## Calculated Young's modulus, Poisson's ratio and longitudinal speed of sound, crystals that contain cadmium

For 10 crystals that contain cadmium, the Young's modulus, Poisson's ratio and longitudinal speed of sound were calculated with Stillinger-Weber using LAMMPS 22 Jul 2025. The results are tabulated below.

| crystal | Young's modulus (GPa) | Poisson's ratio | longitudinal speed of sound (km/s) |
|---|---|---|---|
| CdHg4Te4Se (P1) | 43.6 | 0.335 | 2.9 |
| ZnCd3Hg4Te8 (Cm) | 45.7 | 0.326 | 3.1 |
| Cd2HgTe3 (I-4m2) | 47.3 | 0.315 | 3.2 |
| ZnCd4Hg3Te8 (C2) | 47.4 | 0.320 | 3.2 |
| Cd5Te4Se (Imm2) | 55.6 | 0.292 | 3.5 |
| Cd2TeS (I-42d) | 68.3 | 0.270 | 3.9 |
| Zn3Cd8HgSe10S2 (P1) | 79.7 | 0.270 | 4.2 |
| Zn3CdTe2Se2 (Pm) | 74.5 | 0.309 | 4.3 |
| Zn2Cd2Se3S (Fmm2) | 83.9 | 0.284 | 4.5 |
| ZnCd4HgS6 (Pm) | 88.2 | 0.270 | 4.6 |

In most cases, a crystal with a higher longitudinal speed of sound also showed a higher Young's modulus. Against this tendency, the Young's modulus of Zn3CdTe2Se2 (74.5 GPa) was lower than that of Zn3Cd8HgSe10S2 (79.7 GPa), even though Zn3CdTe2Se2 had the higher longitudinal speed of sound (4.3 km/s against 4.2 km/s).